## Overview of minimum direct gaps in crystals that contain tin

For 13 crystals that contain tin, the minimum direct gaps were calculated with r2SCAN using VASP 6.6.1, and the results are given below. These calculations start from structures relaxed with another method, PBE. The column for mean atomic mass is derived from the formula alone.

```
crystal	structure	minimum direct gap (eV)	mean atomic mass (u)
Si4SnC5	I-4m2	1.570	29.1
Si2Ge3SnN8	Pm	2.556	36.1
Na2CdSnO4	P-6m2	0.961	42.6
SnPbB2O6	R-3	4.312	44.4
Si4Sn	Imma	0.214	46.2
HfTi2Sn3O9	P4mm	2.198	51.6
BaSr2Sn3O9	P-3m1	1.781	54.2
Ti3SnPb2O9	P4/mmm	1.643	54.7
HfSn3O8	Cmmm	2.275	55.2
HfSn3O8	P2/m	1.915	55.2
SrTiSnPbO6	F-43m	3.342	55.7
Cs2Sn2Br3Cl3	P-4m2	0.967	84.9
Rb2SnBr6	Fm-3m	1.663	85.5
```

Of all entries, SnPbB2O6 has the largest minimum direct gap, 4.312 eV, and Si4Sn the smallest, 0.214 eV. The mean atomic mass does not follow the minimum direct gap in any clear way here.